## Computed volume per atom and elastic constant C33 for a set of elemental crystals

The table contains 9 elemental crystals. For each crystal it shows the volume per atom and elastic constant C33, calculated with WC in SIESTA.

```
crystal	volume per atom (Å³)	C33 (GPa)
Na (I4/mmm)	36.4	13
In (I4/mmm)	26.2	43
Mg (I4/mmm)	22.5	52
Sn (I4/mmm)	27.2	72
Se (P3_221)	24.4	100
Ag (P6_3/mmc)	16.9	193
Si (P6_3/mmc)	20.4	206
Pd (P6_3/mmc)	14.7	305
C (P6_3/mmc)	5.8	1300
```

In general, the volume per atom is smaller where the elastic constant C33 is higher, although there are exceptions. The tendency does not hold for Sn and In. For Sn, the elastic constant C33 is 72 GPa and the volume per atom is 27.2 Å³. For In, they are 43 GPa and 26.2 Å³. So Sn has the higher elastic constant C33 but the larger volume per atom. The highest elastic constant C33 in the table belongs to C (1300 GPa), and the lowest to Na (13 GPa).